The following table lists 17 crystals that contain aluminium together with their density, bulk modulus and Young's modulus, values that were obtained from MACE-MPA-0 calculations carried out in MACE.

```
crystal	density (g/cm³)	bulk modulus (GPa)	Young's modulus (GPa)
Al2GaInSe6 (Cm)	4.451	20.91	32.49
Al3InSe6 (Cm)	4.591	51.90	56.92
LiAlGe (half-Heusler)	3.287	57.29	82.87
Al3Cu (Cmmm)	3.996	93.92	78.15
Al4NiCu (P4/mmm)	4.041	104.04	132.12
Al6Cu5Ag (Pmmm)	5.821	106.73	67.69
NbAlO4 (Pmn2_1)	3.696	122.47	112.66
Sc2AlGaIn2N6 (Cm)	5.014	129.41	138.52
TiNbAl3Co3 (R-3m)	6.077	139.98	163.87
Al3AsN2 (Cmc2_1)	3.701	145.42	153.07
Sc3Al3Ga5BN12 (P31m)	4.477	155.82	147.55
Gd2AlGaO6 (C2/m)	7.006	157.47	186.44
AlGa4In3O12 (P-3m1)	6.075	164.67	178.66
HfTa2NbAl2Co6 (P3m1)	10.698	183.38	179.31
La2AlRuO6 (Fm-3m)	7.024	191.99	164.01
TaAl2Co3 (Pmma)	9.022	205.23	192.15
Zr4HfAlN6 (Pm)	7.782	241.31	326.70
```

There is a general tendency for the Young's modulus to increase along with the bulk modulus: a higher bulk modulus usually goes together with a higher Young's modulus. The comparison between La2AlRuO6 and Gd2AlGaO6 does not fit this picture. The bulk modulus of La2AlRuO6 is 191.99 GPa, higher than the 157.47 GPa of Gd2AlGaO6, but the Young's modulus of La2AlRuO6 is lower, at 164.01 GPa compared with 186.44 GPa. The highest bulk modulus in the table is found for Zr4HfAlN6, namely 241.31 GPa, and the lowest for Al2GaInSe6, namely 20.91 GPa. The calculations do not indicate whether every crystal listed here can be made, and some of them are so far known only on paper.